The following table gives the band gaps of 14 crystals of three elements. The values are results of PBE+D3(BJ) calculations carried out in CP2K 2026.2. The crystal structures had been relaxed beforehand with PBEsol. Mean atomic masses were obtained from the formulae rather than computed.

```
crystal	mean atomic mass (u)	band gap (eV)
SrCa2F6 (I4/mmm)	31.3	7.13
Li2Si2O5 (I4_1/a)	16.7	4.28
Si2SnO6 (C222)	30.1	3.44
AlGa2N3 (Cc)	34.7	2.50
Ca3NCl3 (Pm-3m)	34.4	1.42
SiSn3O8 (Immm)	42.7	1.38
CdSnO3 (R-3)	55.8	1.11
GeSnO4 (P-42_1m)	42.6	0.96
LiZnN (half-Heusler)	28.8	0.70
Ag2CO3 (P2_1/m)	46.0	0.53
CuAsS (Pnma)	56.8	0.00
GaIn2Bi3 (C222)	154.4	0.00
NaAg4P2 (R-3m)	73.8	0.00
GaIn2N3 (P3m1)	56.9	0.00
```

Sorting the table by mean atomic mass shows the band gap decreasing for the most part. The tendency fails for AlGa2N3 relative to LiZnN: the mean atomic mass is higher for AlGa2N3 (34.7 u, as against 28.8 u), whereas the band gap is larger (2.50 eV, as against 0.70 eV).